**Computed maximum shift of a host atom, outward shift of the neighbours and defect formation energy of aluminium vacancies**

This table gives computed maximum shift of a host atom, outward shift of the neighbours and defect formation energy for 13 aluminium vacancies. The calculations used SevenNet-l3i5 as implemented in SevenNet.

```
crystal     crystal structure                                                                               defect  max. shift of a host atom (Å)  mean outward shift of neighbours (Å)  defect formation energy (eV)
Al2Ga3InP6                 Pm                                           Al vacancy (site 1 of 2), cell of 23 atoms                            0.9                                 0.350                          3.45
Al4PN3                     Pm  Al vacancy (site 4 of 4), +1.5% biaxial strain in the (001) plane, cell of 31 atoms                            0.5                                 0.446                          4.17
Hf2Al3                   Fdd2                                          Al vacancy (11-fold site), cell of 29 atoms                            0.4                                -0.058                          1.01
Al5GaAs6                 Pmm2                                           Al vacancy (site 2 of 3), cell of 23 atoms                            0.3                                -0.252                          2.56
Al4Ga                    C2/m                                 Al vacancy (next to 9 Al and 3 Ga), cell of 34 atoms                            0.3                                -0.058                          0.29
Al5As3P2                   Cm                                           Al vacancy (site 2 of 5), cell of 29 atoms                            0.3                                -0.237                          2.73
GaAlAs2                    Cm                                           Al vacancy (site 3 of 3), cell of 23 atoms                            0.2                                -0.237                          2.58
MgZnAl4O8               F-43m                                                         Al vacancy, cell of 27 atoms                            0.2                                 0.207                         11.28
Al3As2P                 I-4m2                                          Al vacancy (next to 4 As), cell of 29 atoms                            0.2                                -0.237                          2.44
AlF3                     R-3c                                                         Al vacancy, cell of 31 atoms                            0.1                                 0.074                         17.44
AlRu                CsCl type                                                         Al vacancy, cell of 31 atoms                            0.1                                -0.106                          3.22
Al6CuRu5                 Cmmm                                 Al vacancy (next to 6 Al and 8 Ru), cell of 23 atoms                            0.1                                -0.029                          4.33
AlWMo2                Heusler                                                         Al vacancy, cell of 31 atoms                            0.0                                -0.048                          3.04
```

The Al vacancy in Al4PN3 has the largest outward shift of the neighbours in the table, at 0.446 Å. The Al vacancy in Al5GaAs6 has the smallest, at -0.252 Å. Crystals with a higher defect formation energy tend to have a larger outward shift of the neighbours. The trend is not strict. The trend does not hold for the Al vacancy in Al5As3P2 and the Al vacancy in Hf2Al3. The Al vacancy in Al5As3P2 has a defect formation energy of 2.73 eV, which is higher than the 1.01 eV of the Al vacancy in Hf2Al3. Its outward shift of the neighbours of -0.237 Å is still smaller than the -0.058 Å of the Al vacancy in Hf2Al3. The trend likewise fails for the Al vacancy in GaAlAs2 and the Al vacancy in Al4Ga. With 2.58 eV against 0.29 eV, the Al vacancy in GaAlAs2 has the higher defect formation energy. The outward shift of the neighbours of the Al vacancy in GaAlAs2 (-0.237 Å) is still smaller than that of the Al vacancy in Al4Ga (-0.058 Å). The mean outward shift of the neighbours is -0.241 Å over the 4 crystals that contain arsenic. It is 0.086 Å over the remaining crystals. We consider neutral defects only. Their energies assume exchange of atoms with the pure elements.